**Calculated band gap, ionisation energy and electron affinity for a set of films that contain tellurium**

Here are the calculated band gap, ionisation energy and electron affinity for 8 films that contain tellurium, obtained with PBEsol+D3(BJ) in VASP 6.6.1. Structure relaxation was done earlier, with PBEsol.

| crystal | crystal structure | film | band gap (eV) | ionisation energy (eV) | electron affinity (eV) |
|---|---|---|---|---|---|
| HgCdTe2(11-20) | P3m1 | 9.2 Å | 1.17 | 5.2 | 4.039 |
| Zn2TeS(11-20) | P3m1 | 4.0 Å | 2.94 | 5.9 | 2.942 |
| Bi2TeO2(101) | – | 8 Å, Bi at the surface | 0.95 | 4.1 | 3.189 |
| Na2Li2TeSe(11-20) | R3m | 9.4 Å | 2.24 | 4.5 | 2.228 |
| LiTeH(110) | Pmc2_1 | 11.2 Å | 2.22 | 5.0 | 2.746 |
| Sb4Te3Se3(010) | C2/m | 8.3 Å | 0.84 | 4.9 | 4.083 |
| CaTe(001) | rock salt | 12.6 Å | 1.58 | 4.7 | 3.110 |
| K4TeSe(11-20) | R-3m | 5.6 Å | 1.91 | 3.6 | 1.700 |

In most cases, the crystal with the larger electron affinity has the smaller band gap. Compare Zn2TeS(11-20) with K4TeSe(11-20): electron affinity 2.942 eV against 1.700 eV, band gap 2.94 eV against 1.91 eV. The electron affinity of Zn2TeS(11-20) is larger, and still its band gap is larger. Sb4Te3Se3(010) has the largest electron affinity in the table (4.083 eV). The smallest electron affinity belongs to K4TeSe(11-20) (1.700 eV).